We report calculated Fermi velocity, volume per atom and density of states near the Fermi level for 9 crystals of space group Amm2 that contain tin. Calculations used PBEsol in GPAW.

\begin{tabular}{lrrr}
\hline
crystal & mean Fermi velocity (×10⁵ m/s) & volume per atom (Å³) & DOS within 0.2 eV of the Fermi level (states/eV per atom) \\
\hline
Ca2SnSb & 4.82 & 28.85 & 0.6 \\
Ca2GeSn & 4.05 & 26.80 & 0.5 \\
Ca2AgSn & 4.36 & 27.18 & 0.5 \\
GeSnSbCl & 6.36 & 24.37 & 0.5 \\
BaCdSn2 & 6.03 & 32.86 & 0.4 \\
CaCdSn2 & 6.91 & 27.15 & 0.4 \\
SnPbSbCl & 7.04 & 29.02 & 0.3 \\
Ca2GaSn & 4.38 & 27.61 & 0.3 \\
CdSnSbCl & 7.45 & 25.07 & 0.3 \\
\hline
\end{tabular}

The volume per atom ranges from 24.37 Å³ for GeSnSbCl to 32.86 Å³ for BaCdSn2. No correlation between volume per atom and density of states near the Fermi level can be identified from these values.